# Table of change in volume per atom and distance to the site's neighbours, point defects in crystals that contain nitrogen

Calculated values of change in volume per atom and distance to the site's neighbours for 11 point defects in crystals that contain nitrogen follow. Method: SevenNet-0. Program: SevenNet 0.13.0.

```
crystal,crystal structure,defect,change in volume (%),mean distance to neighbours (Å)
V2W2MoC3N2,Cm,16.7% S,3.99,2.3269
Si2GeN4,Pm,"In-doped, cell of 28 atoms",3.87,2.0596
ZrHfN2,P-6m2,25% C,1.91,2.2905
ZrN,NiAs type,12.5% C,0.93,2.3136
ScAl2GaN4,Pm,"12.5% O, +1.6% biaxial strain in the (001) plane",0.81,2.0534
ZrHf3N4,P4/mmm,"C-doped, cell of 32 atoms",0.46,2.2637
BN,wurtzite,"C-doped, cell of 36 atoms",0.07,1.5397
HfN,zinc blende,"Ta-doped, cell of 32 atoms",-0.49,2.1916
Sr3CrN3,P6_3/m,"Ni-doped, cell of 28 atoms",-0.66,1.9059
AlGaAsN,P3m1,12.5% C,-0.98,1.9372
Sn3N4,P6_3/m,"Ga-doped, cell of 28 atoms",-1.46,1.9573
```

A larger change in volume per atom mostly goes with a larger distance to the site's neighbours in this table. Compare C-doped BN and Ga-doped Sn3N4: change in volume per atom 0.07 % against -1.46 %, distance to the site's neighbours 1.5397 Å against 1.9573 Å. Despite the larger change in volume per atom, C-doped BN has the smaller distance to the site's neighbours.

In-doped Si2GeN4 and ZrN with 12.5% C also go against the tendency. The change in volume per atom of In-doped Si2GeN4 is larger (3.87 % vs. 0.93 %), but its distance to the site's neighbours (2.0596 Å) is smaller than that of ZrN with 12.5% C (2.3136 Å). The mean distance to the site's neighbours is 2.2893 Å among the 3 crystals that contain zirconium and 1.9965 Å among the others.